**The ionisation energy, minimum direct gap, mean nearest-neighbour distance and surface energy of films with (100) faces**

I ran optB88-vdW calculations in CP2K for 8 films with (100) faces, and the table gives the ionisation energy, minimum direct gap, mean nearest-neighbour distance and surface energy that came out of them.

| crystal | crystal structure | film | ionisation energy (eV) | minimum direct gap (eV) | mean nearest-neighbour distance (Å) | surface energy (J/m²) |
|---|---|---|---|---|---|---|
| HfNF(100) | Pmn2_1 | 6.6 Å | 5.1 | 2.3 | 1.980 | 1.95 |
| ZrO2(100) | P4_2/nmc | 7.2 Å | 6.3 | 3.5 | 2.033 | 1.39 |
| HfSnO4(100) | Cmmm | 10.2 Å | 7.5 | 0.9 | 2.035 | 1.24 |
| TiO2(100) | I4_1/amd | 3.8 Å | 7.7 | 3.0 | 1.845 | 0.74 |
| SrS3(100) | Aea2 | 6.7 Å | 4.9 | 1.0 | 2.329 | 0.48 |
| Sc2GeTe2Se2(100) | Imm2 | 8.5 Å | 4.9 | 0.6 | 2.687 | 0.39 |
| NaBF4(100) | Cmcm | 3.4 Å | 9.4 | 7.6 | 1.564 | 0.26 |
| RbAuI3(100) | C2/m | 11.7 Å | 5.2 | 0.6 | 2.904 | 0.24 |

As a tendency, the mean nearest-neighbour distance falls as the minimum direct gap rises in this table. The tendency does not hold for ZrO2(100) and HfNF(100). The minimum direct gap of ZrO2(100) is 3.5 eV and that of HfNF(100) is 2.3 eV, but the mean nearest-neighbour distance of ZrO2(100), 2.033 Å, is larger than the 1.980 Å of HfNF(100).